For 18 crystals that contain tantalum I calculated the maximum zone-centre phonon frequency without LO shift and minimum optical phonon frequency with PBE, using the unnamed plane-wave code. The results are in the table. Unlike the other columns, the mean atomic mass came from the formula alone.

| crystal | structure | max. phonon at Γ, no LO shift (cm⁻¹) | mean atomic mass (u) | min. optical phonon at Γ (cm⁻¹) |
|---|---|---|---|---|
| TaInGe2O6 | P4/mmm | 780.50 | 53.7 | −287.0 |
| Ca2LuTaO6 | P4/mmm | 819.77 | 53.2 | −206.1 |
| TiTa2SnO8 | I-42m | 764.00 | 54.7 | −177.0 |
| LuTaO4 | P-4m2 | 637.60 | 70.0 | −165.7 |
| Li2TaNbO6 | R-3 | 865.49 | 38.4 | −124.1 |
| Sr2HfTaO6 | P4/mmm | 757.10 | 63.1 | −123.7 |
| TiTaSi2 | Pm | 392.59 | 71.2 | −35.7 |
| TaVSnC | Pmm2 | 693.46 | 90.7 | −29.2 |
| HfTaN2 | P4/nmm | 581.50 | 96.9 | 56.3 |
| TaTeS | F-43m | 379.24 | 113.5 | 68.7 |
| Ta2InMo | Heusler | 189.19 | 143.2 | 69.0 |
| TaSeO | Cmmm | 593.16 | 92.0 | 73.9 |
| Ta7NbC8 | C2/m | 665.27 | 91.0 | 83.5 |
| Li2TaPO6 | R-3 | 901.26 | 32.2 | 110.2 |
| TaNb3As2P2 | Cm | 382.89 | 83.9 | 127.0 |
| TaNbSiC | R3m | 662.69 | 78.5 | 136.3 |
| TiTaSiC | R3m | 655.86 | 67.2 | 143.3 |
| TaVC2 | P4/mmm | 677.62 | 64.0 | 197.4 |

Li2TaPO6 had the highest maximum zone-centre phonon frequency without LO shift in the table (901.26 cm⁻¹), and Ta2InMo had the lowest maximum zone-centre phonon frequency without LO shift (189.19 cm⁻¹). The maximum zone-centre phonon frequency without LO shift and the mean atomic mass tended to move in opposite directions: where the maximum zone-centre phonon frequency without LO shift was higher, the mean atomic mass was mostly lower. One exception was TaVSnC: its maximum zone-centre phonon frequency without LO shift was higher than that of LuTaO4 (693.46 cm⁻¹ against 637.60 cm⁻¹), yet its mean atomic mass was higher (90.7 u against 70.0 u). Taking only the 8 crystals that contain oxygen, I got a mean maximum zone-centre phonon frequency without LO shift of 764.86 cm⁻¹. The others gave a mean of 528.03 cm⁻¹.

The table of phonon frequencies used negative values to mark imaginary frequencies. A structure with one of these was not stable as it stood.